**Progress table: maximum atomic spin moment and formation energy of crystals that contain iron**

I have now computed maximum atomic spin moment and formation energy for 12 crystals that contain iron with PBEsol, running VASP 6.6.1, and the results are collected in the following table.

| crystal | max. spin moment of an atom (μB) | formation energy (eV/atom) |
|---|---|---|
| Fe2SbO5 (I4_1/amd) | 3.7 | -1.08 |
| BaFe2Se3 (Pnma) | 2.5 | -0.78 |
| FePdSn4 (I422) | 1.4 | -0.21 |
| CsFe2SiAs (I4mm) | 1.3 | -0.13 |
| Fe2Ni4PdPt (Amm2) | 3.0 | -0.09 |
| Fe4CoNi5 (P4/mmm) | 2.5 | -0.04 |
| Fe2Ir7 (P-31m) | 2.1 | -0.01 |
| GdMgFe4 (F-43m) | 6.7 | 0.03 |
| Fe3Ni3C2 (C2) | 2.0 | 0.04 |
| MnFe3 (Pmma) | 2.2 | 0.05 |
| Fe2NiC (Cc) | 1.7 | 0.05 |
| CaZn5CdFe5 (P3m1) | 2.3 | 0.10 |

As far as these results go, there is no clear link between formation energy and maximum atomic spin moment. Of the crystals in the table, GdMgFe4 has the largest maximum atomic spin moment (6.7 μB) and CsFe2SiAs the smallest maximum atomic spin moment (1.3 μB). Some of these crystals exist only on paper, and calculations of this kind cannot show whether each of them can be made.